**Crystals that contain gallium and their computed densities of states near the Fermi level**

Using FLEUR MaX-R8.1 with PBEsol, the densities of states near the Fermi level were calculated for 9 crystals that contain gallium, and the table below presents them side by side. The mean atomic mass given in the table is not a result of the calculations but follows directly from the chemical formula.

| crystal | structure | DOS within 0.2 eV of the Fermi level (states/eV per atom) | mean atomic mass (u) |
|---|---|---|---|
| YGaRh3 | cubic perovskite | 0.976 | 93.5 |
| SrGaCO2 | P4/mmm | 0.654 | 40.3 |
| GaIn2Sb3 | P-3m1 | 0.585 | 110.8 |
| Ga4N | Pm-3m | 0.482 | 58.6 |
| Ga2Tl2Bi3Sb | Pm | 0.481 | 162.1 |
| Al2Ga | C2/m | 0.390 | 41.2 |
| Ga2Cd3Pt3 | Pmm2 | 0.326 | 132.7 |
| Ga2CuSn | Pmm2 | 0.314 | 80.4 |
| NbGa3 | I4/mmm | 0.160 | 75.5 |

In this table, the density of states near the Fermi level and the mean atomic mass show no clear relation to each other. The two ends of the table in density of states near the Fermi level are YGaRh3, with 0.976 states/eV per atom, and NbGa3, with 0.160 states/eV per atom, the former having the highest density of states near the Fermi level and the latter the lowest density of states near the Fermi level. Ga4N and Ga2Tl2Bi3Sb have nearly the same density of states near the Fermi level, 0.482 states/eV per atom and 0.481 states/eV per atom, yet their mean atomic mass differs clearly, at 58.6 u and 162.1 u respectively.